Here we compare 9 crystals that contain indium. For each, the table gives the formation energy and density of states near the Fermi level. These were calculated with PBE, using VASP.

| crystal | formation energy (eV/atom) | DOS within 0.2 eV of the Fermi level (states/eV per atom) |
|---|---|---|
| InAg (C2/m) | 0.02 | 0.327 |
| SrMnIn2 (I4/mmm) | 0.02 | 0.770 |
| Ga2In2Sb3P (R3m) | −0.09 | 0.089 |
| Ca2NdIn (Heusler) | −0.11 | 2.358 |
| Li2InN (Cmcm) | −0.16 | 0.246 |
| AlInCoRu (P4mm) | −0.21 | 0.734 |
| LiInCdNi (F-43m) | −0.21 | 0.385 |
| La2InAgAu4 (R-3m) | −0.65 | 0.520 |
| InBiTeO2 (I4mm) | −0.91 | 0.200 |

In this table, knowing the formation energy of a crystal tells us little about its density of states near the Fermi level.